### Computed transverse speed of sound and Poisson's ratio for a set of crystals that contain copper

This step of the workflow collects the transverse speed of sound and Poisson's ratio of 16 crystals that contain copper, each calculated with SevenNet-0 using SevenNet.

| crystal | structure | transverse speed of sound (km/s) | Poisson's ratio |
|---|---|---|---|
| CaCuAuSn2 | P-1 | 1.113 | 0.4199 |
| Cu2AuSn3 | P6_3/mmc | 1.325 | 0.4023 |
| Cu4Ag5 | I4/mmm | 1.608 | 0.3886 |
| Al2CuAg | Cm | 1.709 | 0.4228 |
| CuAsTe2 | R-3m | 1.776 | 0.3506 |
| Zn2CuGeO4 | R3m | 1.882 | 0.4111 |
| LiCuAg | Imma | 1.921 | 0.3566 |
| Fe2Co3Cu2Pt7 | P4mm | 1.945 | 0.3611 |
| Na2CuW2O8 | P-1 | 2.079 | 0.2988 |
| Co2CuPd | P4mm | 2.316 | 0.3413 |
| Co3Cu | P-6m2 | 2.345 | 0.3683 |
| Fe2Ni5Cu | Pmmm | 2.429 | 0.3600 |
| FeNi2Cu | P2/m | 2.613 | 0.3470 |
| Cu4SiGeO8 | I-4m2 | 2.653 | 0.2983 |
| Sc2AlCu3O6 | C2/m | 3.301 | 0.3384 |
| Mg5CuO6 | C2/m | 4.673 | 0.2606 |

Across most of the table, the crystals with a higher transverse speed of sound are the ones with a lower Poisson's ratio. One exception is Co3Cu compared with CuAsTe2: its transverse speed of sound is higher, 2.345 km/s against 1.776 km/s, but its Poisson's ratio of 0.3683 is higher than the 0.3506 of CuAsTe2. Of the crystals in the table, Al2CuAg has the highest Poisson's ratio, at 0.4228, and Mg5CuO6 has the lowest, at 0.2606.